Calculated elastic constant C33, density, maximum zone-centre phonon frequency without LO shift and Young's modulus of crystals that contain arsenic

The following data cover 12 crystals that contain arsenic. For each crystal they give the elastic constant C33, density, maximum zone-centre phonon frequency without LO shift and Young's modulus, calculated with PET-OMAD-S in UPET.

| crystal | C33 (GPa) | density (g/cm³) | max. phonon at Γ, no LO shift (cm⁻¹) | Young's modulus (GPa) |
|---|---|---|---|---|
| Ca2As (I4/mmm) | 115.3 | 3.255 | 239.5 | 75.4 |
| Mg3As2 (P-3m1) | 86.0 | 3.526 | 283.5 | 63.8 |
| Al3SbAsP (P3m1) | 130.8 | 3.571 | 412.6 | 83.7 |
| Al3AsP2 (P-3m1) | 140.1 | 3.636 | 329.8 | 119.1 |
| Al7SbAs6 (R3m) | 126.8 | 3.803 | 375.0 | 87.1 |
| AlGa2As2P (I-4m2) | 102.8 | 4.392 | 376.8 | 94.7 |
| CdSiAs2 (I-42d) | 86.5 | 5.077 | 378.2 | 80.8 |
| VZn2InAs4 (I-4) | 79.5 | 5.311 | 327.0 | 44.9 |
| YAl2InAs4 (P4/mmm) | 151.8 | 5.474 | 232.7 | 87.7 |
| Ga2BSbAs2 (P3m1) | 156.3 | 5.550 | 594.2 | 109.3 |
| GaMoAs (I4mm) | 303.3 | 8.927 | 246.4 | 294.4 |
| WAs (I4_1md) | 249.4 | 13.445 | 274.1 | 199.4 |

Knowing the elastic constant C33 of a crystal in this table says little about its maximum zone-centre phonon frequency without LO shift. A mean maximum zone-centre phonon frequency without LO shift of 460.6 cm⁻¹ is found for the 3 crystals that contain antimony. The other crystals give a mean of 298.7 cm⁻¹.